Density of states near the Fermi level and maximum atomic spin moment of point defects in crystals that contain iron

Table below has 10 point defects in crystals that contain iron. Columns: density of states near the Fermi level and maximum atomic spin moment. All values calculated with PBEsol in GPAW 26.7.0. Structures were relaxed beforehand with a different method, r2SCAN.

| crystal | crystal structure | defect | DOS within 0.4 eV of the Fermi level (states/eV per atom) | max. spin moment of an atom (μB) |
|---|---|---|---|---|
| FeCo2Ge | Heusler | Sn-doped, cell of 32 atoms | 1.2 | 2.7 |
| Fe3Ge | Cu3Au type | Sb-doped, cell of 32 atoms | 1.1 | 2.2 |
| Fe | bcc | Pd-doped, cell of 32 atoms | 1.0 | 2.4 |
| AlFe3 | Fm-3m | Hg-doped, cell of 32 atoms | 1.0 | 2.4 |
| FeCo | CsCl type | Bi-doped, cell of 32 atoms | 1.0 | 2.7 |
| Fe11Si5 | Pm-3m | 20% Sb | 0.9 | 2.7 |
| Fe5SiB2 | I4/mcm | Al-doped, cell of 32 atoms | 0.9 | 2.1 |
| Fe2B | I4/mcm | Al-doped, cell of 24 atoms | 0.8 | 2.0 |
| GaFe3 | Cu3Au type | Sn-doped, cell of 32 atoms | 0.7 | 2.3 |
| Sr2FeClO3 | P4/nmm | 16.7% N | 0.4 | 3.5 |

No clear link between density of states near the Fermi level and maximum atomic spin moment in this table. Maximum atomic spin moment runs from 2.0 μB for Al-doped Fe2B up to 3.5 μB for Sr2FeClO3 with 16.7% N.